**Calculated mean nearest-neighbour distance, elastic constant C44 and elastic constant C33 for crystals that contain tungsten**

Below are the mean nearest-neighbour distance, elastic constant C44 and elastic constant C33 of 10 crystals that contain tungsten. All values come from PET-OMat-S calculations run in UPET 0.3.1.

| crystal | structure | mean nearest-neighbour distance (Å) | C44 (GPa) | C33 (GPa) |
|---|---|---|---|---|
| WN | wurtzite | 2.0166 | 64.59 | 723.61 |
| TaWC | P3m1 | 2.1524 | 113.34 | 460.86 |
| W3Mo5N8 | P-3m1 | 2.1631 | 211.96 | 725.35 |
| W3Mo2N5 | P-6m2 | 2.1769 | 85.18 | 580.26 |
| Nb3Co7W3 | R3m | 2.5157 | 84.26 | 418.82 |
| VWSi | P-62m | 2.5174 | 93.10 | 312.81 |
| NbCrW2AsP | P4mm | 2.5727 | 91.19 | 327.03 |
| W3MoSi4Ge4 | I4mm | 2.6466 | 142.89 | 390.95 |
| W3Mo4 | R3m | 2.7074 | 15.67 | 483.53 |
| Al10CuW | R-3 | 2.7354 | 20.28 | 201.55 |

Of the crystals in the table, Al10CuW has the largest mean nearest-neighbour distance, at 2.7354 Å, and WN has the smallest mean nearest-neighbour distance, at 2.0166 Å. The elastic constant C33 mostly decreases as the mean nearest-neighbour distance increases, with some exceptions. W3Mo4 is an exception to this: its mean nearest-neighbour distance is larger than that of VWSi (2.7074 Å against 2.5174 Å), yet its elastic constant C33 is higher (483.53 GPa against 312.81 GPa). For W3Mo4 and Al10CuW, the mean nearest-neighbour distance hardly differs (2.7074 Å against 2.7354 Å), whereas the elastic constant C33 differs markedly (483.53 GPa against 201.55 GPa).